This table gathers calculated band gap and electron affinity for 9 films with (010) faces. The calculations were done in the unnamed code with HSEsol. The crystal structures had been relaxed with PBEsol before these calculations.

| crystal | crystal structure | film | band gap (eV) | electron affinity (eV) |
|---|---|---|---|---|
| NaLi2Sc3N3Cl3(010) | Cm | 15.0 Å | 3.9 | 1.7 |
| YScN2(010) | C2/m | 8.3 Å | 1.2 | 2.2 |
| BaSrZn2S2O2(010) | Amm2 | 9.6 Å | 3.1 | 2.2 |
| Sc3AlN4(010) | C2/m | 7.7 Å | 1.6 | 2.4 |
| Na2Ag3Cl5(010) | C2/m | 3.9 Å | 4.0 | 2.5 |
| ZrTiPb2O6(010) | Amm2 | 4.0 Å | 2.5 | 3.3 |
| GaIn2Sb2As(010) | Imm2 | 13.3 Å | 0.6 | 4.2 |
| TiPtSi(010) | Pnma | 3.8 Å | 0.2 | 4.4 |
| NbAlO4(010) | Pnc2 | 6.9 Å | 4.3 | 4.4 |

For these crystals, the band gap and the electron affinity seem to vary independently of each other.